Here we give calculated formation energy, mean nearest-neighbour distance, minimum direct gap and effective electron mass for 6 crystals of space group R-3m. All values come from SCAN runs in VASP.

| crystal | formation energy (eV/atom) | mean nearest-neighbour distance (Å) | minimum direct gap (eV) | electron mass (mₑ) |
|---|---|---|---|---|
| ScAuTe2 | -0.81 | 2.625 | 1.01 | 0.25 |
| ScAuO2 | -2.49 | 2.050 | 2.03 | 0.37 |
| YInN2 | -0.98 | 2.383 | 2.30 | 0.20 |
| YAlN2 | -1.52 | 2.204 | 2.51 | 0.34 |
| InAlN2 | -0.56 | 2.137 | 2.85 | 0.20 |
| ScInN2 | -1.04 | 2.272 | 2.97 | 0.72 |

Of all entries, InAlN2 has the highest formation energy, at -0.56 eV/atom, and ScAuO2 the lowest, at -2.49 eV/atom. On the whole, entries whose formation energy is higher show a smaller effective electron mass.

ScAuTe2 runs against this trend: its formation energy is higher than that of YInN2 (-0.81 eV/atom against -0.98 eV/atom), yet its effective electron mass, at 0.25 mₑ, is larger than the 0.20 mₑ of YInN2. The 3 crystals that contain indium have a mean formation energy of -0.86 eV/atom, the others -1.61 eV/atom.